Computed work function, mean nearest-neighbour distance, maximum atomic spin moment and density of states near the Fermi level of selected films that contain platinum

The calculations used PBE as implemented in VASP. They were carried out for 11 films that contain platinum. The table gives the resulting work function, mean nearest-neighbour distance, maximum atomic spin moment and density of states near the Fermi level.

```
crystal	crystal structure	film	work function (eV)	mean nearest-neighbour distance (Å)	max. spin moment of an atom (μB)	DOS within 0.2 eV of the Fermi level (states/eV per atom)
Ni5Pt(100)	Cmmm	3.6 Å	5.136	2.4170	0.8	1.633
FeCo2Pt3(010)	C2/m	5.7 Å	5.038	2.6283	3.2	1.232
Ni3CuPt2(110)	–	12 Å, Cu at the surface	4.680	2.5545	0.7	1.460
Fe2NiPt3(001)	P2/m	13.2 Å	5.115	2.6410	3.1	1.031
MnPtSb(110)	half-Heusler	8.8 Å	4.487	2.6245	4.0	0.382
Ni4Pt3(100)	C2/m	5.3 Å	5.173	2.5129	0.9	1.822
FeNiPt(100)	Imm2	5.4 Å	4.566	2.4971	3.2	1.169
Al2CoPtRu2(110)	P4mm	4.1 Å	4.854	2.4421	1.2	1.074
Ni3Pt(10-10)	–	9 Å, Pt at the surface	5.460	2.4714	0.7	1.740
FeNi2Pt(11-20)	P-6m2	6.6 Å	4.609	2.4672	3.0	1.118
Pd2Pt2Ru(100)	–	8 Å, Ru at the surface	4.927	2.6492	1.1	1.554
```

The largest work function in the table belongs to Ni3Pt(10-10), with 5.460 eV. The smallest belongs to MnPtSb(110), with 4.487 eV. Crystals with a higher density of states near the Fermi level mostly have a larger work function as well. An exception appears with Ni3CuPt2(110) and Fe2NiPt3(001). With 1.460 states/eV per atom, Ni3CuPt2(110) has the higher density of states near the Fermi level, while Fe2NiPt3(001) has 1.031 states/eV per atom. The work function of Ni3CuPt2(110), 4.680 eV, is smaller than the 5.115 eV of Fe2NiPt3(001).